The table lists the formation energy, volume per atom and density of 11 crystals that contain nitrogen. All values were calculated with r2SCAN in VASP 6.6.1.

```
crystal       structure  formation energy (eV/atom)  volume per atom (Å³)  density (g/cm³)
Ta2WMoCN             Pm                      −0.482                 13.00             14.2
HfTaNb2N4          P3m1                      −1.417                 11.05             11.3
Zr2HfVN4           C2/m                      −1.823                 11.35              8.6
Zr7HfC2N6            Pm                      −1.792                 12.26              7.8
NbCrN2           P4/mmm                      −0.882                 10.27              7.0
HfTi6N7          I4/mmm                      −1.966                  9.88              6.8
ZnIn2SnN4            Pm                      −0.084                 14.64              6.7
Cd4IN6Cl             C2                       0.386                 14.74              6.5
YIn5N6             P31m                      −0.399                 16.03              6.4
ScAl2GaIn2N6         Cm                      −0.964                 12.86              5.2
YSc5N6             Pmmm                      −2.146                 12.02              4.6
```

Sort the crystals by formation energy. The volume per atom then mostly grows as well. So a higher formation energy tends to mean a larger volume per atom. NbCrN2 has a higher formation energy than Zr7HfC2N6 (−0.882 eV/atom against −1.792 eV/atom). Yet its volume per atom is smaller: 10.27 Å³ against 12.26 Å³. HfTaNb2N4 and YSc5N6 give a second exception. HfTaNb2N4 has the higher formation energy, −1.417 eV/atom against −2.146 eV/atom. Yet its volume per atom is smaller, at 11.05 Å³ against 12.02 Å³ for YSc5N6.

These calculations do not show whether all of these crystals can be made. Some exist only on paper.